## Volume per atom and density of crystals of two elements

We calculated volume per atom and density for 17 crystals of two elements with PBE, using the unnamed code. The table gives the results. Mean atomic masses are taken from the formulas, not from the calculations.

| crystal | structure | volume per atom (Å³) | mean atomic mass (u) | density (g/cm³) |
|---|---|---|---|---|
| TaH | WC type | 10.75 | 90.98 | 14.1 |
| Rh2Ru | P6/mmm | 14.25 | 102.30 | 11.9 |
| InO | WC type | 15.00 | 65.41 | 7.2 |
| La2O | I4_1/amd | 24.36 | 97.94 | 6.7 |
| LiMo2 | cubic Laves | 17.03 | 66.28 | 6.5 |
| Cd3O | Cmmm | 22.95 | 88.31 | 6.4 |
| TiGe | R-3m | 16.44 | 60.25 | 6.1 |
| GaN | P4_2/mnm | 12.31 | 41.87 | 5.7 |
| HfS4 | F-43m | 19.70 | 61.35 | 5.2 |
| Ga3P | P3m1 | 20.79 | 60.04 | 4.8 |
| Si2Se | Pnnm | 19.42 | 45.05 | 3.9 |
| TiAl | CsCl type | 16.17 | 37.42 | 3.8 |
| Al4Co | I4/mmm | 14.60 | 33.37 | 3.8 |
| BeSe2 | R-3m | 28.58 | 55.65 | 3.2 |
| ScB4 | P4/mmm | 9.58 | 17.64 | 3.1 |
| K2Hf | antifluorite | 58.58 | 85.56 | 2.4 |
| LiBe | zinc blende | 21.13 | 7.98 | 0.6 |

- The density is highest for TaH, at 14.1 g/cm³, and lowest for LiBe, at 0.6 g/cm³.
- Where the density is higher, the mean atomic mass is mostly higher as well.
- An exception: the density of GaN is higher than that of K2Hf (5.7 g/cm³ against 2.4 g/cm³), whereas its mean atomic mass is lower (41.87 u against 85.56 u).
- Although its atoms are heavier, K2Hf is the less dense of the two because they take up more room, 58.58 Å³ per atom against 12.31 Å³ for GaN.